For 20 crystals of space group P-6m2, I calculated the Poisson's ratio, elastic constant C44 and elastic constant C13 with PET-OMat-S in UPET, and the results are in the table below. Keep in mind that the mean atomic mass comes from the formula, not from the calculations.

```
crystal      Poisson's ratio  C44 (GPa)  mean atomic mass (u)  C13 (GPa)
AgAu2Sb                 0.44      24.77                   156      70.30
Co3Au3Sn2               0.42      45.39                   126      97.94
FeNiIr2                 0.31      87.43                   125     183.88
Ge3Pb                   0.29      17.90                   106      28.05
TaW2N3                  0.31     107.15                    98     240.66
Ta2WCN2                 0.26     167.52                    98     190.79
MnFe4CoPt2              0.38      37.90                    91     141.64
In3Ni6CuAg2             0.35      34.89                    81      84.43
Co7Ir                   0.27      84.73                    76      92.83
Co5Ru3                  0.27      98.97                    75     112.23
Ta4Cr3WN8               0.25     124.19                    73     110.66
LaLuO3                  0.36      19.17                    72      45.18
Co2CuAg                 0.34      40.53                    72      76.02
Ta2Nb2CrN5              0.25     130.76                    67     129.52
NdFeAgSi3               0.36      43.62                    65      58.70
NaLaNi4Si2              0.30      14.58                    57      26.27
TiNi6Si3Ge3             0.30      81.80                    54     107.63
Nb2CrN3                 0.26     111.75                    47     129.36
TiNbN2                  0.23     154.56                    42     121.01
Na2Be3S4                0.28       6.40                    22       7.96
```

Looking at elastic constant C13, TaW2N3 comes out highest at 240.66 GPa and Na2Be3S4 lowest at 7.96 GPa. There is a tendency for a higher elastic constant C44 to come with a higher elastic constant C13. Against this, Co7Ir has a higher elastic constant C44 than MnFe4CoPt2 (84.73 GPa against 37.90 GPa), while its elastic constant C13 is lower: 92.83 GPa against 141.64 GPa. Ta4Cr3WN8 and FeNiIr2 are another exception: Ta4Cr3WN8 has the higher elastic constant C44 (124.19 GPa against 87.43 GPa), yet its elastic constant C13 is lower than that of FeNiIr2 (110.66 GPa against 183.88 GPa). The 3 crystals that contain tungsten have a mean elastic constant C13 of 180.70 GPa, and the others one of 89.00 GPa.